### Results for crystals of space group R-3c: formation energy, lattice parameter a and density

Calculations with WC in SIESTA 5.4.2 yield the formation energy, lattice parameter a and density of 12 crystals of space group R-3c, which the table collects.

| crystal | formation energy (eV/atom) | a (Å) | density (g/cm³) |
|---|---|---|---|
| Al2O3 | -3.12 | 4.79 | 3.9 |
| Ti2O3 | -3.09 | 5.06 | 4.7 |
| ScAlO3 | -3.38 | 5.13 | 4.2 |
| YAlO3 | -3.61 | 5.27 | 5.4 |
| Cu2F3 | -1.32 | 5.32 | 5.3 |
| SrTiO3 | -3.38 | 5.52 | 5.1 |
| LaTiO3 | -3.45 | 5.58 | 6.5 |
| ScBiO3 | -2.45 | 5.75 | 7.7 |
| SrSnO3 | -2.31 | 5.81 | 6.2 |
| Ni2CuSn3 | -0.11 | 6.92 | 8.6 |
| Li2I3 | -1.14 | 7.37 | 4.5 |
| CuAg2Sn3 | 0.06 | 7.45 | 8.2 |

In most cases, where the density is higher, the lattice parameter a is larger too. YAlO3 and Li2I3 go against this tendency: YAlO3 has the higher density of the two (5.4 g/cm³ against 4.5 g/cm³), yet its lattice parameter a, 5.27 Å, is smaller than that of Li2I3, 7.37 Å.